Calculations with PBE, run in VASP, gave the density of states near the Fermi level and outward shift of the neighbours of 12 point defects in crystals that contain silver, which are listed in the table.

```
crystal,crystal structure,defect,DOS within 0.4 eV of the Fermi level (states/eV per atom),mean outward shift of neighbours (Å)
AgSe,zinc blende,"Ag-on-Se antisite, cell of 32 atoms",0.8,0.354
Ag3Sn,Pmmn,"Sn-on-Ag antisite (site 1 of 2), cell of 32 atoms",0.3,0.065
Ta2Nb2Al10CuAg,I4/mmm,"Al-on-Nb antisite, cell of 32 atoms",0.4,0.060
AlAg,R-3m,"Ag-on-Al antisite, cell of 32 atoms",0.3,0.028
MgAlAg2,Heusler,"Ag-on-Mg antisite, cell of 32 atoms",0.2,0.025
AgAu,R-3m,"Au-on-Ag antisite, cell of 32 atoms",0.3,0.003
Ag5Au3,P-6m2,"Ag vacancy (site 1 of 3), cell of 23 atoms",0.3,-0.036
InCu2Ag3,P-6m2,"In vacancy, cell of 23 atoms",0.3,-0.104
InAgAu3,P3m1,"Au vacancy (next to 3 Ag, 6 Au and 2 In), cell of 29 atoms",0.4,-0.134
Li2AgSn,F-43m,"Li vacancy (next to 4 Ag and 4 Li), cell of 31 atoms",0.3,-0.136
Li2Cd4AgAu,R3m,"Cd vacancy (next to 1 Ag, 1 Au and 6 Li), cell of 31 atoms",0.3,-0.192
CoAgAs4,P2_1/c,"Co vacancy, cell of 23 atoms",0.4,-0.217
```

In this set, the outward shift of the neighbours was largest for the Ag-on-Se antisite in AgSe, with 0.354 Å, and smallest for the Co vacancy in CoAgAs4, with −0.217 Å. The values did not reveal any clear link between the outward shift of the neighbours and the density of states near the Fermi level.